**Results for crystals of three elements: lattice thermal conductivity at 300 K, density and volume per atom**

Calculations were carried out with UPET at the PET-MAD-S 1.6 level for 13 crystals of three elements. The lattice thermal conductivity at 300 K, density and volume per atom obtained are listed below. The mean atomic mass is not a result of the calculations but follows directly from the chemical formula.

| crystal | lattice thermal conductivity at 300 K (W/(m K)) | density (g/cm³) | volume per atom (Å³) | mean atomic mass (u) |
|---|---|---|---|---|
| GaAlP2 (P-4m2) | 48.8 | 3.23 | 20.393 | 39.7 |
| Al3Ga2P5 (I-4m2) | 39.2 | 3.05 | 20.408 | 37.5 |
| MgZn4O5 (I-4m2) | 35.4 | 5.15 | 11.800 | 36.6 |
| Si3SnO8 (Cmmm) | 22.8 | 5.20 | 8.807 | 27.6 |
| AlGa2N3 (P-3m1) | 11.5 | 6.43 | 8.974 | 34.7 |
| Mg2TeSe (P3m1) | 11.4 | 3.54 | 29.883 | 63.8 |
| CdZnS2 (Pmn2_1) | 8.2 | 4.51 | 22.271 | 60.5 |
| NaYSe2 (R-3m) | 4.8 | 4.38 | 25.573 | 67.5 |
| ScBSe3 (R-3c) | 4.7 | 4.32 | 22.485 | 58.5 |
| Ca3AsCl3 (Pm-3m) | 3.7 | 2.64 | 27.140 | 43.1 |
| KSnAs (P6_3mc) | 3.3 | 4.10 | 31.442 | 77.6 |
| ZnTlF3 (cubic perovskite) | 2.1 | 7.78 | 13.955 | 65.4 |
| RbCaSb (P4/nmm) | 1.9 | 3.36 | 40.794 | 82.4 |

Crystals with a higher lattice thermal conductivity at 300 K tend to have a lower mean atomic mass. A departure from this tendency is seen for GaAlP2 and Si3SnO8. Although the lattice thermal conductivity at 300 K of GaAlP2 (48.8 W/(m K)) is higher than that of Si3SnO8 (22.8 W/(m K)), its mean atomic mass is higher, at 39.7 u against 27.6 u. Averaged over the 3 crystals that contain gallium, the lattice thermal conductivity at 300 K is 33.2 W/(m K). For the remaining crystals, the average is 9.8 W/(m K).